The table below lists the maximum shift of a host atom and density of states near the Fermi level of 6 hafnium vacancies, calculated with r2SCAN in VASP.

| crystal | crystal structure | defect | max. shift of a host atom (Å) | DOS within 0.4 eV of the Fermi level (states/eV per atom) |
|---|---|---|---|---|
| HfAu2 | I4/mmm | Hf vacancy, cell of 26 atoms | 0.055 | 0.29 |
| Hf2Ta3C5 | R-3m | Hf vacancy, cell of 29 atoms | 0.107 | 0.25 |
| HfBe2 | P6/mmm | Hf vacancy, cell of 35 atoms | 0.115 | 0.50 |
| Hf3CN2 | P-3m1 | Hf vacancy (next to 6 N), cell of 23 atoms | 0.117 | 0.15 |
| Hf3TiC2N2 | R3m | Hf vacancy (site 1 of 3), cell of 31 atoms | 0.126 | 0.17 |
| Hf2Pd | I4/mmm | Hf vacancy, cell of 26 atoms | 0.185 | 0.78 |

The Hf vacancy in Hf2Pd has the largest maximum shift of a host atom in the set, at 0.185 Å, while the smallest maximum shift of a host atom belongs to the Hf vacancy in HfAu2, at 0.055 Å. Set against the density of states near the Fermi level, the maximum shift of a host atom of these crystals shows no evident trend.